## Table of bulk modulus and elastic constant C44 for crystals that contain cobalt

The bulk modulus and elastic constant C44 were calculated for 14 crystals that contain cobalt. The method is PET-OMat-S. The program is UPET.

```
crystal	structure	bulk modulus (GPa)	C44 (GPa)
MnFeCoNi5	P4/mmm	141	116
CoRhMo6	Pm-3	246	76
CoNi4Si10	I4/m	144	59
La2In8Co	P4/mmm	56	29
Al4Co4NiRu	P4/mmm	177	130
TaAl10Co	R-3	101	59
TaCo7	P4/mmm	190	143
NbCo2Ru	P4/mmm	224	151
CoAg2Sn2	P-6m2	91	37
Co3Mo	Cu3Au type	239	157
MnAlCoSi	F-43m	201	105
Co3Ni2Ir	P-3m1	219	92
La2MnCoO6	R-3	152	59
In2CoNiCu2	P-6m2	118	10
```

The elastic constant C44 ranges from 10 GPa for In2CoNiCu2 to 157 GPa for Co3Mo. The bulk modulus and the elastic constant C44 tend to rise together. A higher bulk modulus mostly goes with a higher elastic constant C44. The tendency does not hold for CoRhMo6 and TaCo7. The bulk modulus of CoRhMo6 is higher (246 GPa, against 190 GPa for TaCo7). Its elastic constant C44 is lower (76 GPa, against 143 GPa).

Calculations like these cannot tell whether every crystal here can be made. Some are known only on paper.